The layer spacing and band gap of 9 sheets that contain platinum are given in the table. All of them were obtained from calculations with r2SCAN+D3(BJ) in GPAW.

```
crystal          form  layer spacing (Å)  band gap (eV)
Pt4Se7S      2 layers              5.384           0.68
Tl2Pt4Bi3I3  2 layers              6.120           0.80
PtO2         3 layers              4.113           1.77
PdPtTeS      2 layers              6.274           0.00
PtSe2        3 layers              5.335           0.37
PtSnSe2S2    3 layers              5.775           1.18
TaPtTe2Se2   2 layers              6.481           0.00
PtSnS4       2 layers              5.695           1.25
HfPt3Te4Se4  2 layers              5.935           0.17
```

As a rough guide, the crystals whose layer spacing is larger are mostly the ones whose band gap is smaller. The tendency does not hold for PtSnSe2S2 and PtSe2. Although PtSnSe2S2 has a larger layer spacing (5.775 Å against 5.335 Å), its band gap (1.18 eV) is larger than that of PtSe2 (0.37 eV). Averaged over the 3 crystals that contain tellurium, the band gap is 0.06 eV. For the remaining crystals the mean is 1.01 eV.